For 13 boron-doped crystals, we calculated the distance to the site's neighbours and substitution energy with PBEsol, using VASP. The results are collected in the table that follows.

```json
[
  {"crystal": "Si3GeO8", "crystal structure": "P-4", "defect": "B-doped, cell of 24 atoms", "mean distance to neighbours (Å)": 1.46, "substitution energy (eV)": 4.29},
  {"crystal": "Ti2Pt2SiGe", "crystal structure": "R3m", "defect": "B-doped, cell of 24 atoms", "mean distance to neighbours (Å)": 2.49, "substitution energy (eV)": 3.13},
  {"crystal": "Zr2NbN3", "crystal structure": "P-3m1", "defect": "B-doped, cell of 24 atoms", "mean distance to neighbours (Å)": 2.30, "substitution energy (eV)": 2.79},
  {"crystal": "Si3N4", "crystal structure": "P31c", "defect": "B-doped, cell of 28 atoms", "mean distance to neighbours (Å)": 1.60, "substitution energy (eV)": 2.68},
  {"crystal": "SiC", "crystal structure": "P6_3mc", "defect": "B-doped, cell of 48 atoms", "mean distance to neighbours (Å)": 1.95, "substitution energy (eV)": 2.08},
  {"crystal": "MgSnSb2", "crystal structure": "R3m", "defect": "B-doped, cell of 28 atoms", "mean distance to neighbours (Å)": 2.33, "substitution energy (eV)": 1.96},
  {"crystal": "SiGeSn", "crystal structure": "P-3m1", "defect": "B-doped, cell of 24 atoms", "mean distance to neighbours (Å)": 2.18, "substitution energy (eV)": 1.25},
  {"crystal": "ZnCuAgSiTe4", "crystal structure": "I-4", "defect": "B-doped, cell of 32 atoms", "mean distance to neighbours (Å)": 2.31, "substitution energy (eV)": 1.11},
  {"crystal": "Cu2HgSiTe4", "crystal structure": "I-42m", "defect": "B-doped, cell of 32 atoms", "mean distance to neighbours (Å)": 2.30, "substitution energy (eV)": 1.02},
  {"crystal": "WMoC2", "crystal structure": "Pmm2", "defect": "B-doped, cell of 32 atoms", "mean distance to neighbours (Å)": 2.21, "substitution energy (eV)": 0.73},
  {"crystal": "Hf2Ti2CN3", "crystal structure": "P4/mmm", "defect": "B-doped, cell of 32 atoms", "mean distance to neighbours (Å)": 2.22, "substitution energy (eV)": 0.62},
  {"crystal": "TiAl2Mo3C2", "crystal structure": "P3m1", "defect": "B-doped, cell of 32 atoms", "mean distance to neighbours (Å)": 2.13, "substitution energy (eV)": 0.54},
  {"crystal": "NbMo2CN2", "crystal structure": "P-6m2", "defect": "B-doped, cell of 24 atoms", "mean distance to neighbours (Å)": 2.20, "substitution energy (eV)": -0.46}
]
```

No crystal here exceeds B-doped Si3GeO8 in substitution energy, which reaches 4.29 eV, and none falls below B-doped NbMo2CN2, at -0.46 eV. Among these crystals, no consistent link between the substitution energy and the distance to the site's neighbours stands out. If we separate the 3 crystals that contain molybdenum from the rest, the mean substitution energy comes to 0.27 eV for that group and 2.09 eV for the others.